Table of density and volume per atom for elemental crystals

This data set lists the density and volume per atom of 9 elemental crystals, all calculated with TM in ABACUS.

```
crystal,structure,density (g/cm³),volume per atom (Å³)
I,Fmmm,5.71,36.9
Bi,bcc,11.66,29.8
Sb,R-3m,6.89,29.3
Sn,I4_1/amd,7.56,26.1
Ge,I4_1/amd,6.82,17.7
Ti,bcc,4.63,17.2
Ag,fcc,10.76,16.6
W,bcc,19.68,15.5
Al,fcc,2.93,15.3
```

Among the crystals listed, the largest volume per atom belongs to I (36.9 Å³) and the smallest volume per atom to Al (15.3 Å³). The volumes per atom do not follow the densities in any clear way across this set. Throughout this data set, density is obtained by dividing the mean atomic mass in u by the volume per atom in Å³ and multiplying by 1.6605, which yields g/cm³.